## Calculated minimum optical phonon frequency, maximum zone-centre phonon frequency without LO shift and density of crystals that contain oxygen

Below are the minimum optical phonon frequency, maximum zone-centre phonon frequency without LO shift and density of 6 crystals that contain oxygen, all calculated in VASP 6.6.1 at the r2SCAN level.

```
crystal         structure  min. optical phonon at Γ (cm⁻¹)  max. phonon at Γ, no LO shift (cm⁻¹)  density (g/cm³)
GaBO3                R-3c                            232.3                               1237.11            4.957
NbGaO4              I-4m2                            124.9                                679.47            5.155
TiVO3    cubic perovskite                           −175.6                                658.25            4.401
Sr2ZrO4            I4/mmm                             33.3                                596.55            5.051
CoAgO2               R-3m                            −45.1                                573.86            7.963
CeO2             fluorite                            270.9                                434.78            7.119
```

The density is highest for CoAgO2, at 7.963 g/cm³, and lowest for TiVO3, at 4.401 g/cm³. Broadly, density and maximum zone-centre phonon frequency without LO shift run opposite, so a higher density usually means a lower maximum zone-centre phonon frequency without LO shift. The trend fails for GaBO3 against TiVO3. With the higher density (4.957 g/cm³ against 4.401 g/cm³), GaBO3 has the higher maximum zone-centre phonon frequency without LO shift (1237.11 cm⁻¹ against 658.25 cm⁻¹).

Any negative phonon frequency in the table is an imaginary one, and its presence means that this form of the structure is not stable.